Calculations with HSE06+D3(BJ) in VASP 6.6.1 were carried out for 6 point defects in crystals that contain selenium. The table gives the resulting maximum gap near the Fermi level and maximum atomic spin moment. The crystal structures were relaxed beforehand with r2SCAN+D3(BJ).

\begin{tabular}{lrrrr}
\hline
crystal & crystal structure & defect & max. gap near the Fermi level (eV) & max. spin moment of an atom (μB) \\
\hline
HgSe & P3\_221 & Bi-doped, cell of 24 atoms & 0.480 & 0.318 \\
MoSe2 & P6\_3/mmc & Ga-doped, cell of 24 atoms & 0.518 & 0.202 \\
SnSe2 & CdI2 type & 11.1\% V & 0.735 & 1.915 \\
InSe & P6\_3/mmc & Ir-doped, cell of 32 atoms & 0.739 & 0.197 \\
Mo2TeSe3 & P-6m2 & Br-doped, cell of 36 atoms & 0.820 & 0.184 \\
AlSe & P6\_3mc & Br-doped, cell of 48 atoms & 1.338 & 0.023 \\
\hline
\end{tabular}

The largest maximum gap near the Fermi level in the table belongs to Br-doped AlSe, at 1.338 eV. The smallest belongs to Bi-doped HgSe, at 0.480 eV. Crystals with a larger maximum atomic spin moment tend to have a smaller maximum gap near the Fermi level. SnSe2 with 11.1% V and Bi-doped HgSe run against this tendency. SnSe2 with 11.1% V has the larger maximum atomic spin moment of the two (1.915 μB against 0.318 μB), yet its maximum gap near the Fermi level is larger (0.735 eV against 0.480 eV).